The table below lists the effective electron mass, density and minimum direct gap of 7 crystals that contain niobium, calculated with WC in GPAW. Note the mean atomic mass column: it comes straight from the formula rather than from the calculations.

\begin{tabular}{lrrrrr}
\hline
crystal & structure & electron mass (mₑ) & mean atomic mass (u) & density (g/cm³) & minimum direct gap (eV) \\
\hline
NbRhPb & half-Heusler & 0.210 & 134 & 11.1 & 1.01 \\
NbRhGe & half-Heusler & 0.197 & 89 & 8.6 & 0.97 \\
NbRhSi & half-Heusler & 0.174 & 75 & 7.4 & 0.78 \\
Cs2TaNbO6 & P4/mmm & 0.402 & 64 & 7.7 & 1.35 \\
RbNbO3 & cubic perovskite & 0.378 & 45 & 5.8 & 1.95 \\
Li2NbBiO6 & R3 & 0.730 & 41 & 6.2 & 1.79 \\
KNbO3 & cubic perovskite & 0.378 & 36 & 4.7 & 2.17 \\
\hline
\end{tabular}

On the whole, the minimum direct gap is larger where the effective electron mass is larger. Compare Li2NbBiO6 with KNbO3: Li2NbBiO6 has the larger effective electron mass (0.730 mₑ against 0.378 mₑ) but the smaller minimum direct gap (1.79 eV against 2.17 eV).